Crystals of space group I4_1/amd: density and mean nearest-neighbour distance

Values of density and mean nearest-neighbour distance are given for 9 crystals of space group I4_1/amd. All were obtained from MACE-MPA-0 calculations performed with MACE 0.3.16.

```
crystal  density (g/cm³)  mean nearest-neighbour distance (Å)
ThGa2              9.190                                 2.72
FeNi               8.267                                 2.52
SbO2               5.413                                 2.15
ZnAg2O4            5.929                                 2.01
NbB2               6.757                                 2.00
BaWO4              5.275                                 1.97
LiNiO2             4.581                                 1.94
LaVO4              4.501                                 1.87
YAsO4              4.594                                 1.82
```

In general, the density is higher where the mean nearest-neighbour distance is larger. Although SbO2 has a larger mean nearest-neighbour distance than NbB2 (2.15 Å and 2.00 Å), its density of 5.413 g/cm³ is lower than the 6.757 g/cm³ of NbB2.